**Table of longitudinal speed of sound, density and mean nearest-neighbour distance for crystals of space group P-3m1**

We have now calculated the longitudinal speed of sound, density and mean nearest-neighbour distance for 7 crystals of space group P-3m1, using PBEsol in Quantum ESPRESSO 7.5, and the results are collected in the table.

| crystal | longitudinal speed of sound (km/s) | density (g/cm³) | mean nearest-neighbour distance (Å) |
|---|---|---|---|
| Al3RhRu2 | 6.8 | 8.1 | 2.5714 |
| Y3AgIr2 | 4.2 | 10.3 | 2.9542 |
| Li2ZrN2 | 8.2 | 4.4 | 2.1043 |
| SrCa2Te3 | 3.9 | 4.7 | 3.1792 |
| CaAl2Si2 | 7.0 | 2.4 | 2.5986 |
| Al2InNi3 | 5.6 | 7.4 | 2.4649 |
| Sc3Rh2Ru | 5.7 | 7.6 | 2.7410 |

Where the longitudinal speed of sound is higher, the mean nearest-neighbour distance is usually smaller. CaAl2Si2 and Al2InNi3 go against this. The longitudinal speed of sound of CaAl2Si2 is higher (7.0 km/s versus 5.6 km/s), but its mean nearest-neighbour distance, 2.5986 Å, is larger than the 2.4649 Å of Al2InNi3. The longitudinal speed of sound is highest for Li2ZrN2 and lowest for SrCa2Te3, with values of 8.2 km/s and 3.9 km/s.